## Computed volume per atom and density for crystals of space group Amm2

This entry gives the calculated volume per atom and density for 16 crystals of space group Amm2, obtained with PBE in Quantum ESPRESSO 7.5.

```
crystal       volume per atom (Å³)  density (g/cm³)
Al3B5C                       8.682              3.1
NaLaTi2S6                   21.977              3.4
TiAl                        16.430              3.8
ZrTi3O8                     12.630              4.0
CsRbCa2Y2Te6                41.290              4.2
GeC7                         7.290              4.5
NaLaTi2Se6                  25.750              4.7
NaLaTi2O6                   11.981              4.9
ZrNbGe2O6                   14.129              5.0
TiTaAl4                     16.329              5.7
Ba2TiRuO6                   13.113              6.6
YScSb4                      26.088              6.6
Zr3HfCN3                    12.271              8.6
Ti2TaNi3Ge3                 14.135              8.8
TaMoSi2Ge2                  15.022              8.8
NbW                         16.954             13.6
```

CsRbCa2Y2Te6 shows the largest volume per atom in the table, at 41.290 Å³, while GeC7 shows the smallest volume per atom, at 7.290 Å³. No clear pattern connects the volumes per atom in this table with the densities. To obtain the density in g/cm³, one divides the mean atomic mass in u by the volume per atom in Å³ and multiplies the result by 1.6605. Among the crystals that contain carbon, 3 in number, the volume per atom averages 9.414 Å³. Among the rest it averages 18.910 Å³.